### Calculated density and volume per atom for crystals of space group C2/m that contain iridium

MACE 0.3.16 was used with MACE-MPA-0 to calculate density and volume per atom. The calculations cover 7 crystals of space group C2/m that contain iridium. The table below gives the results. Mean atomic masses are taken from the chemical formulas. They are not outputs of the calculations.

```
crystal	mean atomic mass (u)	density (g/cm³)	volume per atom (Å³)
PtIr	194	21.578	14.9
Ir6Ru	179	20.791	14.3
Ti4CoIr7	133	14.268	15.5
Al4PtIr2	98	9.246	17.6
HfIrRu2O8	58	8.475	11.4
V3IrO8	39	6.194	10.6
Al5Ir	55	6.003	15.1
```

- Crystals with a higher mean atomic mass mostly have a higher density as well.
- Compare Al5Ir with V3IrO8. The mean atomic mass is 55 u for Al5Ir and 39 u for V3IrO8, so it is higher for Al5Ir. The density is 6.003 g/cm³ for Al5Ir and 6.194 g/cm³ for V3IrO8, which is lower for Al5Ir.
- Although the atoms of Al5Ir are heavier than those of V3IrO8, Al5Ir has the lower density. This follows from the larger room its atoms occupy, with a volume per atom of 15.1 Å³ against 10.6 Å³.